### Calculated lattice parameter a and formation energy of crystals of space group P-31c

For 12 crystals of space group P-31c I computed the lattice parameter a and formation energy with PBE+U in VASP 6.6.1. The table gives the results. The mean atomic mass is taken from the formula and is not an output of the calculations.

```
crystal    a (Å)  mean atomic mass (u)  formation energy (eV/atom)
MnCdCuF6   5.454                    38                      -2.390
LiFeHgF6   5.253                    42                      -2.478
Na2V2B2O7  5.067                    22                      -2.489
CrAgPbF6   5.866                    53                      -2.536
LiZnFeF6   5.077                    27                      -2.762
LiFePbF6   5.307                    43                      -2.826
CaMnCuF6   5.433                    30                      -2.975
BaLiNiF6   5.301                    35                      -3.011
CaLiNiF6   5.142                    24                      -3.014
SrLiNiF6   5.225                    30                      -3.015
CaVCuF6    5.438                    30                      -3.079
BaVCuF6    5.633                    41                      -3.088
```

The lattice parameter a ranges from 5.067 Å for Na2V2B2O7 to 5.866 Å for CrAgPbF6. Most crystals with a higher mean atomic mass also have a larger lattice parameter a. This does not hold for LiFeHgF6 and CaVCuF6. With 42 u against 30 u, LiFeHgF6 has the higher mean atomic mass, yet its lattice parameter a is smaller: 5.253 Å against 5.438 Å.